Calculations with vdW-DF2 in SIESTA 5.4.2 gave the effective hole mass, band gap and effective electron mass shown here. The set covers 6 crystals that contain hafnium. The crystal structures were relaxed beforehand with PBEsol. The column of mean atomic mass needs no calculation. The formula fixes it.

| crystal | structure | hole mass (mₑ) | mean atomic mass (u) | band gap (eV) | electron mass (mₑ) |
|---|---|---|---|---|---|
| Y4Hf3TiO14 | R-3m | 0.70 | 53 | 3.0 | 1.393 |
| HfGeO4 | Pmn2_1 | 3.34 | 53 | 3.6 | 0.652 |
| Hf3Si3N8 | P-6 | 3.62 | 52 | 2.5 | 0.465 |
| HfSiGe2O8 | C2/m | 1.66 | 40 | 2.2 | 0.348 |
| Hf3Ge3N8 | R3 | 1.38 | 62 | 1.2 | 0.319 |
| ZrHfSnPbO6 | F-43m | 0.47 | 69 | 2.2 | 0.281 |

A higher mean atomic mass usually goes with a smaller effective hole mass in this table. Compare HfGeO4 and HfSiGe2O8. HfGeO4 has the higher mean atomic mass, 53 u against 40 u. Its effective hole mass, 3.34 mₑ, is still larger than the 1.66 mₑ of HfSiGe2O8. Y4Hf3TiO14 and Hf3Si3N8 nearly match in mean atomic mass (53 u, 52 u). In effective hole mass they are well apart (0.70 mₑ, 3.62 mₑ).